## Table: bulk modulus and lattice parameter a for crystals of space group P-43m

This table holds the bulk modulus and lattice parameter a for 8 crystals of space group P-43m. None of it is measured: the numbers were computed with PBE+D3, using SIESTA.

| crystal | bulk modulus (GPa) | a (Å) |
|---|---|---|
| Mg4TeSe3 | 45.5 | 6.0783 |
| Cd4TeSe3 | 48.6 | 6.1961 |
| In4SbAs3 | 49.3 | 6.2705 |
| AlGa3Sb4 | 51.5 | 6.1991 |
| In4As3P | 55.8 | 6.1039 |
| Ga4AsP3 | 78.0 | 5.5613 |
| In4PN3 | 96.4 | 5.2838 |
| Al4PN3 | 149.6 | 4.6759 |

No crystal in the table has a bulk modulus above that of Al4PN3 (149.6 GPa) or below that of Mg4TeSe3 (45.5 GPa). If you sort by lattice parameter a, you will see the bulk modulus fall as the lattice parameter a rises for most of the crystals, though not for every one. An exception to watch for is AlGa3Sb4. Its lattice parameter a of 6.1991 Å is above the 6.0783 Å of Mg4TeSe3, and still its bulk modulus (51.5 GPa) is higher than that of Mg4TeSe3 (45.5 GPa). Split the table in two: the 4 crystals that contain phosphorus average 95.0 GPa in bulk modulus, and the rest average 48.7 GPa.